Crystals that contain zinc: transverse speed of sound and elastic constant C11

Each of the 7 crystals that contain zinc in this table has its transverse speed of sound and elastic constant C11 given, calculated with PBE in VASP.

| crystal | structure | transverse speed of sound (km/s) | C11 (GPa) |
|---|---|---|---|
| MgZnSe2 | P3m1 | 2.20 | 77.78 |
| Zn2TeS | R3m | 2.30 | 90.85 |
| SrZnSi3 | I4mm | 2.84 | 97.53 |
| ZnBeTeSe | P3m1 | 2.54 | 101.48 |
| Zn2Be2SeS3 | P3m1 | 3.23 | 123.29 |
| Zn3Mo | Cu3Au type | 3.00 | 209.13 |
| ZnSiN2 | R3m | 4.38 | 313.35 |

Crystals with a higher transverse speed of sound mostly have a higher elastic constant C11 too. ZnBeTeSe and SrZnSi3 are one counterexample. The transverse speed of sound of SrZnSi3 (2.84 km/s) is higher than that of ZnBeTeSe (2.54 km/s), but the elastic constant C11 of SrZnSi3 (97.53 GPa) is lower than that of ZnBeTeSe (101.48 GPa). The transverse speed of sound ranges from 2.20 km/s for MgZnSe2 up to 4.38 km/s for ZnSiN2.